Computed formation energy, maximum zone-centre phonon frequency without LO shift, elastic constant C11 and elastic constant C13 for crystals of space group R3m

Using the unnamed code and PBE, we obtained the formation energy, maximum zone-centre phonon frequency without LO shift, elastic constant C11 and elastic constant C13 of 10 crystals of space group R3m, listed in the table that follows.

| crystal | formation energy (eV/atom) | max. phonon at Γ, no LO shift (cm⁻¹) | C11 (GPa) | C13 (GPa) |
|---|---|---|---|---|
| MgGeN2 | -0.336 | 798 | 243 | 52 |
| YSc3AlN5 | -1.615 | 653 | 370 | 87 |
| ZnInTlO4 | -1.132 | 550 | 180 | 87 |
| In2CS | 0.236 | 510 | 123 | 29 |
| AlCuSeS | -0.657 | 505 | 126 | 12 |
| V2MnCoP2 | -0.665 | 379 | 347 | 129 |
| RbLuSO | -2.139 | 363 | 119 | 23 |
| CsTlPtBr3Cl3 | -0.994 | 300 | 13 | 4 |
| Pb4TeSeS2 | -0.510 | 211 | 81 | 35 |
| SnPbTeS | -0.395 | 160 | 65 | 22 |

The elastic constant C13 and the elastic constant C11 largely go together in this set: a higher elastic constant C13 usually comes with a higher elastic constant C11. Pb4TeSeS2 and AlCuSeS run against this pattern. Pb4TeSeS2 has the higher elastic constant C13 (35 GPa vs. 12 GPa), and still its elastic constant C11, 81 GPa, is lower than the 126 GPa found for AlCuSeS. V2MnCoP2 has the highest elastic constant C13 in the table, at 129 GPa, and CsTlPtBr3Cl3 has the lowest elastic constant C13, at 4 GPa.